**Crystals that contain ruthenium and their calculated density and mean nearest-neighbour distance**

For this part of the work we calculated the density and mean nearest-neighbour distance of 8 crystals that contain ruthenium, using TPSS as implemented in VASP, and the results are collected in the table below. The mean atomic mass depends only on the formula, so it is not an outcome of the calculations.

| crystal | structure | density (g/cm³) | mean nearest-neighbour distance (Å) | mean atomic mass (u) |
|---|---|---|---|---|
| PtRu2 | P-62m | 15.576 | 2.6857 | 132.41 |
| RuTe2 | Pnnm | 8.515 | 2.6385 | 118.76 |
| RuSb2 | Pnnm | 8.915 | 2.6346 | 114.86 |
| Ru3WSi2 | P4/mmm | 11.405 | 2.5271 | 90.54 |
| RuSi | CsCl type | 8.601 | 2.5301 | 64.58 |
| Al2Ru | I4/mmm | 6.205 | 2.5933 | 51.68 |
| K2NbRuO6 | Fm-3m | 4.929 | 2.1316 | 36.82 |
| K2ZrRuO6 | Fm-3m | 4.660 | 2.1302 | 36.65 |

The mean nearest-neighbour distance ranges from 2.1302 Å for K2ZrRuO6 up to 2.6857 Å for PtRu2. In most cases, the crystals whose mean atomic mass is higher are also those whose mean nearest-neighbour distance is larger. The comparison between Ru3WSi2 and Al2Ru runs the other way. Although the mean atomic mass of Ru3WSi2 is higher, at 90.54 u against 51.68 u, its mean nearest-neighbour distance is smaller, at 2.5271 Å against 2.5933 Å.